### Crystals of space group Imm2 that contain phosphorus: lattice parameter a and minimum direct gap

The lattice parameter a and minimum direct gap of 9 crystals of space group Imm2 that contain phosphorus follow. They were calculated with CP2K, using rev-vdW-DF2.

| crystal | a (Å) | minimum direct gap (eV) |
|---|---|---|
| AlIn2As2P | 4.188 | 0.276 |
| AlIn4AsP4 | 4.176 | 0.462 |
| GaIn2P3 | 4.097 | 0.516 |
| Ga2InP3 | 3.989 | 0.881 |
| Al3SbAsP | 4.117 | 1.173 |
| Al2GaAs2P | 4.003 | 1.478 |
| B3AsP2 | 3.275 | 1.900 |
| B3As2P | 3.341 | 1.921 |
| P3N5 | 2.640 | 3.093 |

The lattice parameter a and the minimum direct gap tend to move in opposite directions. A larger lattice parameter a usually comes with a smaller minimum direct gap. An exception: Al3SbAsP has a larger lattice parameter a than GaIn2P3 (4.117 Å against 4.097 Å). Its minimum direct gap is larger all the same (1.173 eV against 0.516 eV). The minimum direct gap ranges from 0.276 eV for AlIn2As2P to 3.093 eV for P3N5. Split the table. The 4 crystals that contain indium average 0.534 eV in minimum direct gap. The others average 1.913 eV.